Here we have 8 crystals of space group P3m1. For each one the table gives the elastic constant C12 and elastic constant C13. These are calculated values, from PBEsol runs in VASP 6.6.1.

| crystal | C12 (GPa) | C13 (GPa) |
|---|---|---|
| MgSiN2 | 110.6 | 71.64 |
| GaIn2N3 | 100.3 | 85.97 |
| AlGaIn4P6 | 49.9 | 38.23 |
| Zn3TeS2 | 43.8 | 39.38 |
| Cd3TeS2 | 41.7 | 37.01 |
| Hg3TeS2 | 40.6 | 36.93 |
| AlInBiP | 39.9 | 26.97 |
| Ag2ICl | 31.9 | 29.49 |

- Now compare elastic constant C13 and elastic constant C12. Crystals with a higher elastic constant C13 mostly have a higher elastic constant C12 as well. This is a tendency, not a strict rule.
- Not every pair follows the trend. For GaIn2N3 the elastic constant C13 is 85.97 GPa and the elastic constant C12 is 100.3 GPa. For MgSiN2 they are 71.64 GPa and 110.6 GPa. So GaIn2N3 has the higher elastic constant C13, but its elastic constant C12 is lower.
- In this set, GaIn2N3 has the highest elastic constant C13: 85.97 GPa. AlInBiP lies at the other end, with 26.97 GPa.